Here we look at 11 point defects in crystals that contain sulfur. Their change in volume per atom and distance to the site's neighbours, given in the table, come from calculations with rev-vdW-DF2 carried out in VASP.

| crystal | crystal structure | defect | change in volume (%) | mean distance to neighbours (Å) |
|---|---|---|---|---|
| TaMoS4 | P-6m2 | As-doped, cell of 24 atoms | −0.02 | 2.56 |
| Mo2SeS3 | P-6m2 | Sb-doped, cell of 36 atoms | 0.84 | 2.80 |
| ZrSnSe2S2 | P3m1 | In-doped, cell of 36 atoms | −1.51 | 2.65 |
| Pt2Se3S | P3m1 | 16.7% Br | 2.46 | 2.72 |
| PtWTeS3 | P3m1 | Ta-doped, cell of 24 atoms | 0.38 | 2.62 |
| HfTaTe2S2 | P3m1 | 12.5% Br | 0.40 | 2.84 |
| WMo3Te4S4 | P3m1 | Sb-doped, cell of 36 atoms | −0.36 | 2.78 |
| Mo4Te6SeS | Pm | Fe-doped, cell of 24 atoms | −0.62 | 2.65 |
| WSeS | P3m1 | P-doped, cell of 36 atoms | −0.73 | 2.44 |
| W2SeS3 | P2_1/m | 16.7% N | −1.72 | 2.02 |
| WMoTe3S | P3m1 | Se-doped, cell of 24 atoms | −0.97 | 2.54 |

The distance to the site's neighbours ranges from 2.02 Å for W2SeS3 with 16.7% N up to 2.84 Å for HfTaTe2S2 with 12.5% Br. If we order the crystals by change in volume per atom, the distance to the site's neighbours mostly increases along the list, so a larger change in volume per atom tends to come with a larger distance to the site's neighbours. A case that runs against it is As-doped TaMoS4, whose change in volume per atom of −0.02 % exceeds the −1.51 % of In-doped ZrSnSe2S2, while its distance to the site's neighbours of 2.56 Å is smaller than the value for In-doped ZrSnSe2S2, 2.65 Å. Averaging the distance to the site's neighbours over the 5 crystals that contain tungsten gives 2.48 Å, compared with 2.70 Å for the rest.